This table collects calculated values of outward shift of the neighbours, defect formation energy and maximum shift of a host atom for 8 gallium vacancies. The calculations used PET-OMat-S as implemented in UPET.

| crystal | crystal structure | defect | mean outward shift of neighbours (Å) | defect formation energy (eV) | max. shift of a host atom (Å) |
|---|---|---|---|---|---|
| Al3Ga3As4P2 | P3m1 | Ga vacancy (site 2 of 3), cell of 35 atoms | -0.217 | 3.1 | 0.2 |
| Ga6Sb2As3P | P3m1 | Ga vacancy (site 2 of 6), cell of 35 atoms | -0.379 | 1.4 | 0.4 |
| GaAlN2 | P3m1 | Ga vacancy, cell of 35 atoms | 0.168 | 7.3 | 0.2 |
| AlGa3AsN3 | P3m1 | Ga vacancy (next to 4 N), cell of 31 atoms | 0.146 | 2.1 | 0.6 |
| Ga2CuAgO4 | P-6m2 | Ga vacancy, cell of 31 atoms | 0.138 | 7.1 | 0.2 |
| AlGa6InN8 | P-42m | Ga vacancy (site 2 of 3), cell of 31 atoms | 0.280 | 6.9 | 0.3 |
| GaIn2As3 | P3m1 | Ga vacancy, cell of 23 atoms | -0.128 | 2.9 | 0.4 |
| Ga3In2As3P2 | Cm | Ga vacancy (next to 2 As and 2 P), cell of 29 atoms | -0.166 | 3.5 | 0.2 |

As a rule, a larger maximum shift of a host atom goes with a lower defect formation energy, though the rule need not hold for every pair. The tendency does not hold for the Ga vacancy in AlGa6InN8 and the Ga vacancy in Al3Ga3As4P2. Although the maximum shift of a host atom is larger for the Ga vacancy in AlGa6InN8, at 0.3 Å compared with 0.2 Å, its defect formation energy of 6.9 eV is higher than the 3.1 eV of the Ga vacancy in Al3Ga3As4P2. At 7.3 eV, the defect formation energy of the Ga vacancy in GaAlN2 is the highest in the table. At the other end stands the Ga vacancy in Ga6Sb2As3P, with 1.4 eV. For the 5 crystals that contain arsenic, the mean defect formation energy is 2.6 eV. It is 7.1 eV for all other crystals.

All defects considered here carry no charge. Their energies are given for exchange of atoms with the pure elements.